The table below lists the mean nearest-neighbour distance and lattice parameter c of 13 crystals of space group R3c, which we calculate with PBEsol in CP2K.

```
crystal  mean nearest-neighbour distance (Å)  c (Å)
LaBiO3                                 2.351  15.26
ScBiO3                                 2.118  14.40
RuBiO3                                 2.115  12.53
ScInO3                                 2.078  14.45
ZnSnO3                                 2.021  14.13
NaNbO3                                 2.005  13.74
ScGaO3                                 1.967  13.77
LuAlO3                                 1.943  12.83
LiTaO3                                 1.940  13.68
ScAlO3                                 1.920  13.20
ZnGeO3                                 1.915  13.21
ZnSiO3                                 1.830  12.39
MgSiO3                                 1.821  12.37
```

On the whole, the lattice parameter c rises with the mean nearest-neighbour distance, with some exceptions. The tendency does not hold for RuBiO3 and ScGaO3. With 2.115 Å against 1.967 Å, RuBiO3 has the larger mean nearest-neighbour distance, yet its lattice parameter c is smaller: 12.53 Å against 13.77 Å.

The mean nearest-neighbour distance is largest for LaBiO3, at 2.351 Å, and smallest for MgSiO3, at 1.821 Å. The series ScAlO3 1.920 Å, ScGaO3 1.967 Å, ScInO3 2.078 Å replaces one element by the next one down its group, and the mean nearest-neighbour distance increases at every step.